The following table contains calculated values of minimum direct gaps for 12 crystals that contain indium. The calculations were carried out in the unnamed plane-wave code with HSE06. For the relaxation of the crystal structures, which was done before these calculations, PBE+D3(BJ) had been used. The mean atomic mass in the table is not a result of the calculations. It follows directly from the formula.

```
crystal,structure,mean atomic mass (u),minimum direct gap (eV)
GaInTe2,P-6m2,109.9,1.036
In2TeSe,R3m,109.1,0.662
In3TeSeS,Cm,97.2,0.982
InSe,P6_3/mmc,96.9,1.114
InSe,R3m,96.9,1.007
In8Se7S,Cm,94.0,1.065
GaInSe2,P-6m2,85.6,1.283
In2SeS,P-3m1,85.2,1.350
Ga3InSe4,P3m1,80.0,1.440
GaInSeS,P-6m2,73.9,1.435
GaInS2,P-6m2,62.2,1.915
Ga3InS4,P3m1,56.5,2.201
```

Of all crystals in the table, Ga3InS4 has the largest minimum direct gap, 2.201 eV, while In2TeSe has the smallest minimum direct gap, 0.662 eV. A larger minimum direct gap mostly goes with a lower mean atomic mass in this table, but not in every case. The trend does not hold everywhere. Compared with In3TeSeS, GaInTe2 has a larger minimum direct gap (1.036 eV against 0.982 eV), but its mean atomic mass is higher (109.9 u against 97.2 u). The 9 crystals that contain selenium have a mean minimum direct gap of 1.149 eV. For the others, a mean of 1.717 eV is found.